Below are 6 point defects in crystals that contain oxygen. Their maximum atomic spin moment and gap between filled and empty levels were computed at the MGGAC level with VASP. The geometries used here come from an earlier relaxation with HSE06.

| crystal | crystal structure | defect | max. spin moment of an atom (μB) | gap between filled and empty levels (eV) |
|---|---|---|---|---|
| SiO2 | I-42d | 25% Bi | 0.28 | 1.0 |
| In2Si2O7 | C2/m | Ga-doped, cell of 44 atoms | 0.39 | 0.8 |
| CaSiO3 | cubic perovskite | H-doped, cell of 40 atoms | 0.20 | 1.0 |
| Li2O | Pnma | Cd-doped, cell of 48 atoms | 0.28 | 0.4 |
| MgO | rock salt | 12.5% Nb | 2.13 | 1.0 |
| Sr3V2O8 | R-3m | P-doped, cell of 52 atoms | 0.36 | 1.3 |

The largest gap between filled and empty levels in the table belongs to P-doped Sr3V2O8, at 1.3 eV. The smallest belongs to Cd-doped Li2O, at 0.4 eV. Sorting by the maximum atomic spin moment does not put the gap between filled and empty levels in any clear order. The two quantities appear unrelated here.